# Calculated minimum direct gaps of crystals that contain mercury

In the table, calculated values of the minimum direct gaps are given for 14 crystals that contain mercury. The calculations were performed with SIESTA at the LDA level. The calculations were based on structures relaxed in advance with PBE. Unlike the other quantities, the mean atomic mass follows from the composition alone and was not obtained from the calculations.

\begin{tabular}{lrrr}
\hline
crystal & structure & minimum direct gap (eV) & mean atomic mass (u) \\
\hline
Mg2Cd3HgTe6 & Cm & 0.70 & 112.67 \\
HgSnPb4Se6 & P-3m1 & 0.32 & 135.16 \\
Sc2HgS4 & P-42m & 1.57 & 59.82 \\
Al2HgS4 & P-42m & 1.64 & 54.68 \\
CdHgS2 & P3m1 & 0.19 & 94.28 \\
In2HgS4 & P-42m & 0.97 & 79.78 \\
HgTe & P3\_221 & 0.55 & 164.09 \\
Ga2HgS4 & P-42m & 1.18 & 66.90 \\
Zn3HgS4 & P3m1 & 0.71 & 65.62 \\
Ba2ZnHgO4 & P2 & 1.64 & 75.58 \\
MgCd3HgTe5 & Imm2 & 0.42 & 120.01 \\
HgSnPb4Te6 & P-3m1 & 0.66 & 159.47 \\
GaHgSe2 & I-42m & 0.63 & 107.06 \\
HgSnPb4S6 & P-3m1 & 0.37 & 111.70 \\
\hline
\end{tabular}

Crystals with a higher mean atomic mass tend to have a smaller minimum direct gap. Not every pair fits. For HgSnPb4Te6 the mean atomic mass is 159.47 u and the minimum direct gap is 0.66 eV. For CdHgS2 they are 94.28 u and 0.19 eV. The minimum direct gap of HgSnPb4Te6 is larger, although its mean atomic mass is higher.